The table below lists ionisation energy, electron affinity and band gap for 10 films with (100) faces, all calculated with LDA in GPAW. Before these calculations, the crystal structures were relaxed with a different method, PBEsol.

| crystal | crystal structure | film | ionisation energy (eV) | electron affinity (eV) | band gap (eV) |
|---|---|---|---|---|---|
| HfO2(100) | P4_2/nmc | 3.6 Å | 6.43 | 2.6 | 3.779 |
| TaAlO4(100) | C2/m | 11.6 Å | 8.02 | 4.3 | 3.715 |
| GaNO4(100) | I-4 | 9.1 Å | 7.99 | 4.9 | 3.072 |
| MgH2(100) | rutile | 20.1 Å | 6.11 | 3.2 | 2.909 |
| Zr2Hf3O10(100) | – | 9 Å, Zr at the surface | 5.48 | 2.6 | 2.869 |
| GaInO3(100) | C2/m | 19.1 Å | 7.02 | 5.3 | 1.689 |
| Al5As2P3(100) | Imm2 | 7.9 Å | 5.67 | 4.4 | 1.268 |
| Ga2InP3(100) | I-4m2 | 7.9 Å | 5.40 | 4.4 | 1.012 |
| Bi2Se3(100) | Pnma | 11.7 Å | 5.48 | 4.6 | 0.876 |
| MgCu2O3(100) | Pmmn | 8.0 Å | 4.84 | 4.7 | 0.183 |

Of all entries, TaAlO4(100) has the highest ionisation energy, at 8.02 eV, and MgCu2O3(100) the lowest, at 4.84 eV. There is a clear tendency in the table for a larger band gap to come with a higher ionisation energy.

Look at HfO2(100) and GaNO4(100) to see that the rule is not strict: HfO2(100) has a larger band gap (3.779 eV against 3.072 eV), but a lower ionisation energy (6.43 eV against 7.99 eV). GaInO3(100) and MgH2(100) form one more exception. Although MgH2(100) has the larger band gap (2.909 eV, compared with 1.689 eV for GaInO3(100)), the ionisation energy of MgH2(100) is lower, at 6.11 eV against 7.02 eV. Compare HfO2(100) and TaAlO4(100): almost equal in band gap (3.779 eV against 3.715 eV), but well apart in ionisation energy (6.43 eV against 8.02 eV). Averaged over the 6 crystals that contain oxygen, the ionisation energy is 6.63 eV, compared with 5.67 eV for the rest.